Calculated values (r2SCAN, GPAW 26.7.0) of the minimum direct gaps are tabulated for 13 crystals of space group P-43m. Relaxation of the structures had been done with PBEsol in advance. Mean atomic masses are taken from the formulas, not from the calculations.

| crystal | minimum direct gap (eV) | mean atomic mass (u) |
|---|---|---|
| Na3CaYTe4 | 2.821 | 78.71 |
| Na3CaYS4 | 3.583 | 36.24 |
| Cs4SeS4 | 1.729 | 82.09 |
| NbCu3Te4 | 1.553 | 99.24 |
| NbCu3Se4 | 1.964 | 74.93 |
| Ga4SbAs3 | 0.485 | 78.18 |
| K4SnO4 | 3.287 | 37.68 |
| Tl4SnS4 | 1.598 | 118.27 |
| Na3CaYSe4 | 3.301 | 57.09 |
| Zr3HfS8 | 1.282 | 59.05 |
| GaAl3N4 | 4.043 | 25.84 |
| K4SnTe4 | 1.183 | 87.28 |
| SiSn3C4 | 2.042 | 54.03 |

GaAl3N4 has the largest minimum direct gap (4.043 eV) and Ga4SbAs3 the smallest minimum direct gap (0.485 eV). A higher mean atomic mass tends to go with a smaller minimum direct gap, though not in every case.

An exception is Tl4SnS4: its mean atomic mass is higher than that of Ga4SbAs3 (118.27 u against 78.18 u), yet its minimum direct gap is larger (1.598 eV against 0.485 eV). The minimum direct gap falls step by step along Na3CaYS4 3.583 eV, Na3CaYSe4 3.301 eV, Na3CaYTe4 2.821 eV, where only one element changes, down its group. Na3CaYTe4 (mean atomic mass 78.71 u, minimum direct gap 2.821 eV) and Ga4SbAs3 (mean atomic mass 78.18 u, minimum direct gap 0.485 eV) match in the one property but not in the other. Averaged over the 3 crystals that contain calcium, the minimum direct gap is 3.235 eV. Over the remaining crystals it is 1.917 eV. It is not shown by these calculations that all of the crystals can be made. Some exist only on paper.